In the following table you will find 14 crystals of space group P31m together with their longitudinal speed of sound, elastic constant C44 and elastic constant C33. All of these numbers were calculated with PET-OMat-S in UPET.

| crystal | longitudinal speed of sound (km/s) | C44 (GPa) | C33 (GPa) |
|---|---|---|---|
| ScAl2In3N6 | 6.67 | 64.81 | 256.33 |
| Al6AsN5 | 8.90 | 88.15 | 306.29 |
| ScIn5N6 | 5.61 | 51.80 | 193.24 |
| Sc2Ga3InN6 | 6.60 | 51.85 | 245.07 |
| AlGa2In3P6 | 5.35 | 32.21 | 146.32 |
| AlIn5N6 | 5.83 | 56.14 | 235.25 |
| Al5GaN6 | 9.75 | 109.77 | 367.56 |
| Mg6Te5Se | 3.87 | 11.37 | 59.50 |
| Y3Al2InN6 | 6.22 | 48.06 | 168.52 |
| ScAl2Ga3N6 | 7.97 | 86.72 | 289.03 |
| Al2In3BN6 | 6.91 | 71.63 | 379.99 |
| Al3GaB2P6 | 7.96 | 51.65 | 238.32 |
| Ta2Nb3WC3N3 | 6.75 | 139.98 | 556.96 |
| Al5GaP2N4 | 8.45 | 67.16 | 258.17 |

The highest longitudinal speed of sound in the table belongs to Al5GaN6, at 9.75 km/s, and the lowest to Mg6Te5Se, at 3.87 km/s. As a tendency, the elastic constant C33 and the longitudinal speed of sound rise together in this table. Compare Ta2Nb3WC3N3 with Al5GaP2N4. Although Ta2Nb3WC3N3 has the higher elastic constant C33, 556.96 GPa against 258.17 GPa, its longitudinal speed of sound of 6.75 km/s is lower than that of Al5GaP2N4, 8.45 km/s.